We consider 6 films that contain copper. Their density of states near the Fermi level and work function, given in the table, are results of r2SCAN+D3(BJ) calculations carried out in VASP. The crystal structures used here had previously been relaxed with r2SCAN.

```
crystal          crystal structure    film  DOS within 0.2 eV of the Fermi level (states/eV per atom)  work function (eV)
Mg2Cu2SnSb(100)             Pmn2_1   8.7 Å                                                       0.36                 4.3
Cu2GeSe3(010)                 Imm2  17.5 Å                                                       0.11                 4.8
Cu3Ge(100)                    Pmmn  10.4 Å                                                       0.34                 4.8
AlCuAg(100)                   I4mm   7.8 Å                                                       0.30                 4.1
Ga2Cu(001)                  P4/mmm   5.8 Å                                                       0.47                 4.5
Al2Cu(111)            antifluorite  16.5 Å                                                       0.40                 4.4
```

Of the crystals in the table, Ga2Cu(001) has the highest density of states near the Fermi level, at 0.47 states/eV per atom, and Cu2GeSe3(010) the lowest, at 0.11 states/eV per atom. In this table, the density of states near the Fermi level and the work function show no clear relation to each other.